Lattice parameter b and lattice parameter a of crystals of space group Pm that contain sulfur

Here we have 8 crystals of space group Pm that contain sulfur. For each one, the lattice parameter b and lattice parameter a were calculated with PBE+D3 in SIESTA 5.4.2.

```
crystal      b (Å)   a (Å)
Al8Te3Se3S2  3.869  6.6794
Zn3HgS4      3.897  6.4145
Ga3In5Se5S3  3.916  6.8273
Ga8Te3Se3S2  3.925  6.7649
Sb4SeS3I4    4.168  8.6903
In8Te3Se3S2  4.184  7.2074
Cd3HgSeS3    4.201  6.8708
Mg4TeS3      4.202  9.6989
```

Put the lattice parameter a next to the lattice parameter b. Where the lattice parameter a is larger, the lattice parameter b is mostly larger as well. Sb4SeS3I4 and Cd3HgSeS3 break the pattern. The lattice parameter a of Sb4SeS3I4 is larger: 8.6903 Å against 6.8708 Å. But its lattice parameter b is smaller: 4.168 Å against 4.201 Å. Mg4TeS3 has the largest lattice parameter a here, 9.6989 Å. Zn3HgS4 has the smallest, 6.4145 Å.